Below, the minimum direct gap, mean nearest-neighbour distance and ionisation energy of 11 films with (110) faces are shown. These values were obtained from PBE calculations in Quantum ESPRESSO 7.5.

| crystal | crystal structure | film | minimum direct gap (eV) | mean nearest-neighbour distance (Å) | ionisation energy (eV) |
|---|---|---|---|---|---|
| SnSiO4(110) | I4_1/amd | 4.6 Å | 1.8 | 1.749 | 7.894 |
| V2Cd2O7(110) | C2/m | 16.6 Å | 2.7 | 1.817 | 7.150 |
| GaN(110) | zinc blende | 8.0 Å | 1.5 | 1.922 | 5.723 |
| CdSe(110) | zinc blende | 8.8 Å | 1.3 | 2.630 | 5.719 |
| AlP(110) | zinc blende | 17.5 Å | 1.6 | 2.366 | 5.712 |
| CdO(110) | zinc blende | 10.9 Å | 0.5 | 2.178 | 5.689 |
| MgO(110) | rock salt | 16.5 Å | 2.1 | 2.085 | 4.666 |
| CaSe(110) | rock salt | 10.5 Å | 1.7 | 2.905 | 4.297 |
| TiPtSi(110) | half-Heusler | 10.4 Å | 0.1 | 2.492 | 4.200 |
| YSc2In2N5(110) | I4mm | 7.0 Å | 0.4 | 2.248 | 3.838 |
| Ba2InBi(110) | Amm2 | 7.2 Å | 0.3 | 3.356 | 2.760 |

The mean nearest-neighbour distance ranges from 1.749 Å for SnSiO4(110) to 3.356 Å for Ba2InBi(110). In most cases, a higher ionisation energy goes with a smaller mean nearest-neighbour distance. Exceptions may occur. CdSe(110) is an exception. Its ionisation energy is higher than that of MgO(110) (5.719 eV against 4.666 eV). Yet its mean nearest-neighbour distance, 2.630 Å, is larger than that of MgO(110), 2.085 Å. Compare GaN(110) and CdSe(110). Their ionisation energy is close (5.723 eV, 5.719 eV). Their mean nearest-neighbour distance clearly differs (1.922 Å, 2.630 Å).